Calculations with PBE in VASP 6.6.1 gave density and lattice parameter a for 8 crystals with the fluorite structure, as tabulated below. Mean atomic mass comes directly from the chemical formula, not from the calculations.

```
crystal,mean atomic mass (u),density (g/cm³),a (Å)
RbP2,49.1,2.7,7.14
CsBr2,97.6,3.1,8.54
SrMn2,65.8,3.5,7.22
SnP2,60.2,4.5,6.45
CsNb2,106.2,7.5,6.56
ReF2,74.7,10.1,5.28
SmW2,172.7,12.6,6.48
TiOs2,142.8,14.0,5.88
```

In most pairs of crystals, the one with the larger lattice parameter a has the lower density. CsBr2 and RbP2 run against this tendency. CsBr2 has the larger lattice parameter a, 8.54 Å against 7.14 Å, yet its density is higher: 3.1 g/cm³ against 2.7 g/cm³.